Extinction coefficients at 193 nm of crystals of three elements

Using VASP and PBEsol (shifted to the HSE06 gap), the extinction coefficients at 193 nm were calculated for 8 crystals of three elements, as listed in the table below. The column for the mean atomic mass is taken from the formula rather than from the calculations.

| crystal | structure | mean atomic mass (u) | extinction coefficient at 193 nm |
|---|---|---|---|
| LaLuO3 | Pnma | 72.38 | 0.0 |
| LuYO3 | Pnma | 62.37 | 0.0 |
| CuInS2 | I-42d | 60.62 | 1.8 |
| ZrW2O8 | C2/m | 53.35 | 1.2 |
| LaGaO3 | cubic perovskite | 51.33 | 0.8 |
| ZrMo2O8 | C2/m | 37.37 | 1.1 |
| KHS | Pmc2_1 | 24.06 | 0.3 |
| NaHS | Pmc2_1 | 18.69 | 0.3 |

The mean atomic mass and the extinction coefficient at 193 nm vary largely independently of each other across the table.